## Calculated maximum gap near the Fermi level, substitution energy and change in volume per atom of cadmium-doped crystals

The maximum gap near the Fermi level, substitution energy and change in volume per atom of 11 cadmium-doped crystals are listed below. They were computed with the unnamed plane-wave code, using PBEsol.

| crystal | crystal structure | defect | max. gap near the Fermi level (eV) | substitution energy (eV) | change in volume (%) |
|---|---|---|---|---|---|
| NaLiAg2Cl4 | Pmm2 | Cd-doped, cell of 32 atoms | 1.22 | 2.965 | 2.78 |
| GaCuSiSe4 | I-4 | Cd-doped, cell of 35 atoms | 1.39 | 0.896 | 1.25 |
| PbTe | rock salt | Cd-doped, cell of 32 atoms | 0.41 | 0.426 | -1.12 |
| Ga2InN3 | Cm | Cd-doped, cell of 24 atoms | 0.55 | 2.050 | 0.01 |
| ZnAlGaSe4 | I-4 | Cd-doped, cell of 35 atoms | 1.79 | 1.312 | 0.33 |
| MgGaInO4 | R3m | Cd-doped, cell of 28 atoms | 1.70 | 2.960 | 0.61 |
| In2Si2O7 | Fd-3m | Cd-doped, cell of 44 atoms | 2.01 | 2.373 | 0.45 |
| ZnGeO3 | R3c | Cd-doped, cell of 40 atoms | 1.55 | 1.129 | 1.28 |
| LaGaO3 | R-3c | Cd-doped, cell of 30 atoms | 3.27 | 4.562 | 3.61 |
| Pt2Bi2O7 | Fd-3m | Cd-doped, cell of 44 atoms | 0.68 | -0.158 | -1.35 |
| PtN2 | Pa-3 | Cd-doped, cell of 48 atoms | 0.81 | 2.635 | 1.48 |

Most crystals with a higher substitution energy also have a larger change in volume per atom. The rule is not strict. Cd-doped Ga2InN3 does not fit the pattern when set beside Cd-doped GaCuSiSe4. Its substitution energy is higher (2.050 eV against 0.896 eV). Its change in volume per atom is smaller (0.01 % against 1.25 %).

The same holds for Cd-doped In2Si2O7 and Cd-doped ZnGeO3. The substitution energy of Cd-doped In2Si2O7 is 2.373 eV, and that of Cd-doped ZnGeO3 is 1.129 eV. So Cd-doped In2Si2O7 has the higher substitution energy. But the change in volume per atom of Cd-doped In2Si2O7 is smaller, with 0.45 % against 1.28 %. For Cd-doped NaLiAg2Cl4 and Cd-doped MgGaInO4, the substitution energy is nearly the same, 2.965 eV against 2.960 eV. The change in volume per atom differs clearly, 2.78 % against 0.61 %.

The defects are neutral. Their energies are for atoms exchanged with the pure elements.